Listed are 10 germanium-doped crystals with their maximum gap near the Fermi level, change in volume per atom and distance to the site's neighbours, each calculated with r2SCAN in VASP.

```
crystal     crystal structure                      defect  max. gap near the Fermi level (eV)  change in volume (%)  mean distance to neighbours (Å)
AlAs                 wurtzite  Ge-doped, cell of 48 atoms                               1.980                   0.2                            2.439
Si3SnO8                  Cmmm  Ge-doped, cell of 24 atoms                               3.792                   2.3                            1.887
LiTaO3                    R3c  Ge-doped, cell of 40 atoms                               2.450                   3.4                            2.278
GaAlAs2                   R3m  Ge-doped, cell of 28 atoms                               0.977                   1.1                            2.505
Cu2ZnSnSe4                I-4  Ge-doped, cell of 32 atoms                               0.298                  −1.4                            2.431
AlIn2N3                  P3m1  Ge-doped, cell of 24 atoms                               0.346                   1.4                            2.008
CdSnP2                  I-42d  Ge-doped, cell of 40 atoms                               0.820                  −1.3                            2.354
Sr4As2O                I4/mmm  Ge-doped, cell of 35 atoms                               0.674                   0.4                            3.396
SiN2                     Pa-3  Ge-doped, cell of 24 atoms                               4.896                   2.0                            1.970
ScInN2                   P3m1  Ge-doped, cell of 36 atoms                               0.953                  −0.5                            1.902
```

The maximum gap near the Fermi level of Ge-doped SiN2, 4.896 eV, is the largest in the table, and that of Ge-doped Cu2ZnSnSe4, 0.298 eV, is the smallest. As a tendency, crystals whose maximum gap near the Fermi level is larger also have a larger change in volume per atom. The tendency does not hold for Ge-doped AlAs and Ge-doped AlIn2N3: the maximum gap near the Fermi level of Ge-doped AlAs is larger (1.980 eV against 0.346 eV), but its change in volume per atom, 0.2 %, is smaller than that of Ge-doped AlIn2N3, 1.4 %.